Surface energy and mean nearest-neighbour distance of films with (110) faces

The table lists the surface energy and mean nearest-neighbour distance of 10 films with (110) faces, calculated with MEAM in LAMMPS 22 Jul 2025.

| crystal | crystal structure | film | surface energy (J/m²) | mean nearest-neighbour distance (Å) |
|---|---|---|---|---|
| AlN(110) | rock salt | 12.9 Å | 2.7 | 2.007 |
| TiN(110) | rock salt | 13.5 Å | 2.6 | 2.096 |
| FeCoNi2(110) | Pmm2 | 4.1 Å | 1.8 | 2.430 |
| Ni(110) | fcc | 11.2 Å | 2.2 | 2.454 |
| Co2Pd(110) | I4/mmm | 9.4 Å | 2.1 | 2.471 |
| NiCu(110) | CsCl type | 8.0 Å | 1.0 | 2.481 |
| NiPt(110) | P4/mmm | 5.8 Å | 2.2 | 2.586 |
| CuPt(110) | P4/mmm | 3.9 Å | 2.0 | 2.603 |
| FePd3(110) | Pmmm | 4.5 Å | 1.6 | 2.659 |
| Pd(110) | fcc | 9.7 Å | 1.7 | 2.675 |

NiCu(110) shows the lowest surface energy, 1.0 J/m², and AlN(110) the highest, 2.7 J/m². In most pairs of crystals, the one with the higher surface energy has the smaller mean nearest-neighbour distance. NiPt(110) breaks the pattern relative to FeCoNi2(110). Its surface energy is higher (2.2 J/m² against 1.8 J/m²), and still its mean nearest-neighbour distance is larger (2.586 Å against 2.430 Å). A further counterexample comes from CuPt(110) and NiCu(110). The surface energy of CuPt(110) (2.0 J/m²) exceeds that of NiCu(110) (1.0 J/m²), yet CuPt(110) has a mean nearest-neighbour distance of 2.603 Å, which is larger than the 2.481 Å of NiCu(110).